Minimum optical phonon frequency and Young's modulus of crystals of space group P3m1

This entry recorded the minimum optical phonon frequency and Young's modulus of 13 crystals of space group P3m1. All values were calculated at the PBEsol level with the unnamed plane-wave code.

| crystal | min. optical phonon at Γ (cm⁻¹) | Young's modulus (GPa) |
|---|---|---|
| Zn5HgTe5Se | 10.7 | 49 |
| ZnCdHgTe3 | 23.1 | 43 |
| LiCuBrCl | 37.3 | 25 |
| Al4SbAs2P | 44.6 | 92 |
| YGa2InN4 | 52.4 | 109 |
| Al3GaP2N2 | 73.2 | 136 |
| HfNbMo2N4 | 78.4 | 386 |
| V3Al2WC2 | 90.4 | 337 |
| GaB2P3 | 104.2 | 213 |
| B3AsPN | 159.9 | 272 |
| Al3CoCu | 182.8 | 216 |
| ZrNbCN | 189.6 | 404 |
| B2PN | 266.0 | 445 |

- The table showed a tendency for crystals of higher Young's modulus to have a higher minimum optical phonon frequency.
- Not every crystal followed this tendency. HfNbMo2N4, with a Young's modulus of 386 GPa, had a higher Young's modulus than Al3CoCu (216 GPa), yet its minimum optical phonon frequency of 78.4 cm⁻¹ was lower than the 182.8 cm⁻¹ of Al3CoCu.
- The highest Young's modulus was calculated for B2PN, at 445 GPa, and the lowest Young's modulus for LiCuBrCl, at 25 GPa.
- Divided into the 6 crystals that contain nitrogen and the remaining ones, the table gave mean values of Young's modulus of 292 GPa and 139 GPa.